# Results for sodium vacancies: outward shift of the neighbours, defect formation energy and maximum shift of a host atom

The following table gives calculated values for 7 sodium vacancies: the outward shift of the neighbours, defect formation energy and maximum shift of a host atom, obtained with PBEsol in VASP.

| crystal | crystal structure | defect | mean outward shift of neighbours (Å) | defect formation energy (eV) | max. shift of a host atom (Å) |
|---|---|---|---|---|---|
| NaLiTa2O6 | R3 | Na vacancy, cell of 39 atoms | 0.0 | 5.10 | 0.365 |
| Na6LiAgS4 | C2/m | Na vacancy (4-fold site), cell of 23 atoms | 0.3 | 3.17 | 0.760 |
| Na2Be3S4 | P-6m2 | Na vacancy (12-fold site), cell of 26 atoms | 0.0 | 2.67 | 0.087 |
| NaS | P6_3/mmc | Na vacancy (site 2 of 2), +1% biaxial strain in the (0001) plane, cell of 31 atoms | 0.0 | 2.30 | 0.123 |
| NaSrAs | P-62m | Na vacancy, cell of 26 atoms | 0.0 | 1.62 | 0.171 |
| NaCrO2 | R-3m | Na vacancy, cell of 27 atoms | 0.1 | 1.43 | 0.089 |
| NaCuSe | P4/nmm | Na vacancy, cell of 23 atoms | 0.0 | 1.32 | 0.086 |

As a tendency, a higher defect formation energy goes with a larger maximum shift of a host atom. A few crystals may depart from it. Compare the Na vacancy in Na2Be3S4 with the Na vacancy in NaSrAs: the defect formation energy is higher for the Na vacancy in Na2Be3S4 (2.67 eV) than for the Na vacancy in NaSrAs (1.62 eV), while the maximum shift of a host atom of the Na vacancy in Na2Be3S4 (0.087 Å) is smaller than that of the Na vacancy in NaSrAs (0.171 Å). This is an exception to the tendency. The highest defect formation energy belongs to the Na vacancy in NaLiTa2O6, at 5.10 eV. The lowest defect formation energy belongs to the Na vacancy in NaCuSe, at 1.32 eV.

We consider neutral defects only, and the energies assume that atoms are exchanged with the pure elements.